Here we gather the calculated ionisation energy, minimum direct gap and surface energy of 8 films that contain indium. Every value was obtained with r2SCAN using the unnamed plane-wave code.

| crystal | crystal structure | film | ionisation energy (eV) | minimum direct gap (eV) | surface energy (J/m²) |
|---|---|---|---|---|---|
| AlGa2InSb4(11-20) | R3m | 4.4 Å | 5.12 | 1.62 | 0.43 |
| InSb(001) | Pa-3 | 11.9 Å | 4.58 | 0.52 | 0.36 |
| InCu3O2(0001) | R-3m | 13.0 Å | 4.38 | 0.41 | 0.13 |
| AlInO3(11-20) | R3c | 10.4 Å | 6.83 | 2.44 | 1.52 |
| ScAlIn2N4(010) | Cm | 8.5 Å | 4.96 | 1.48 | 1.60 |
| ScInSe2(11-20) | R3m | 7.6 Å | 4.85 | 0.99 | 0.48 |
| In2O3(010) | Pbcn | 11.0 Å | 6.59 | 0.75 | 1.58 |
| In2S3(11-20) | R-3c | 13.1 Å | 6.45 | 0.84 | 0.58 |

- Crystals with a higher surface energy tend to have a higher ionisation energy as well, although this is a tendency rather than a strict rule.
- Compare ScAlIn2N4(010) with AlInO3(11-20): ScAlIn2N4(010) has the higher surface energy, 1.60 J/m² against 1.52 J/m², while its ionisation energy of 4.96 eV is lower than the 6.83 eV of AlInO3(11-20).
- Although ScAlIn2N4(010) and In2O3(010) hardly differ in surface energy (1.60 J/m² and 1.58 J/m²), they are clearly apart in ionisation energy, the values being 4.96 eV for ScAlIn2N4(010) and 6.59 eV for In2O3(010).
- ScAlIn2N4(010) stands out with a surface energy of 1.60 J/m², the highest in the table, while the surface energy of InCu3O2(0001), at 0.13 J/m², is the lowest.
- Among the crystals in the table, 3 contain aluminium. Their mean surface energy is 1.18 J/m², whereas the mean for the others is 0.63 J/m².